The band gaps given here for 9 crystals of two elements are results of r2SCAN calculations carried out with GPAW. Structures relaxed beforehand with rev-vdW-DF2 were used. Unlike the other values, the mean atomic mass is obtained from the formula alone.

| crystal | structure | band gap (eV) | mean atomic mass (u) |
|---|---|---|---|
| SiC | R3m | 1.748 | 20.05 |
| ZnCl2 | R-3m | 4.867 | 45.43 |
| CdCl2 | CdI2 type | 4.108 | 61.10 |
| SnS | Cmcm | 0.414 | 75.38 |
| WS2 | Pa-3 | 0.000 | 82.65 |
| GeTe | Pnma | 0.258 | 100.11 |
| GeTe | NiAs type | 0.000 | 100.11 |
| PtSe2 | CdI2 type | 0.000 | 117.67 |
| ReTe2 | P6_3/mmc | 0.000 | 147.14 |

The mean band gap is 0.086 eV for the 3 crystals that contain tellurium and 1.856 eV for all others in the table. A tendency is seen for the band gap to be smaller in crystals whose mean atomic mass is higher. An exception is GeTe (Pnma): its mean atomic mass is higher than that of WS2 (100.11 u against 82.65 u), yet its band gap is larger (0.258 eV against 0.000 eV).